The energy above the bulk, electron affinity and layer spacing below are computed values. We got them with PBE+D3(BJ) in VASP, for 7 sheets that contain selenium.

```
crystal        form  energy above the bulk (J/m²)  electron affinity (eV)  layer spacing (Å)
InSe       4 layers                          0.54                   4.153               4.43
ZrHf2SeS5  2 layers                          0.42                   5.220               5.85
GeSnSe2S2  3 layers                          0.37                   5.519               5.87
GeSnSe4    2 layers                          0.38                   5.572               5.94
SnSe2      5 layers                          0.37                   5.309               6.01
ZrHf3Se8   2 layers                          0.46                   5.100               6.09
Sc4Te3Se3  2 layers                          0.42                   4.926               9.63
```

Put the energy above the bulk next to the electron affinity. Mostly, when one goes up, the other goes down. Here's an exception. The energy above the bulk of GeSnSe4, 0.38 J/m², is higher than the 0.37 J/m² of SnSe2. Even so, the electron affinity of GeSnSe4 is larger: 5.572 eV, where SnSe2 has 5.309 eV. Now group them. Crystals that contain tin: 3 of them, mean energy above the bulk 0.37 J/m². All the others: mean energy above the bulk 0.46 J/m².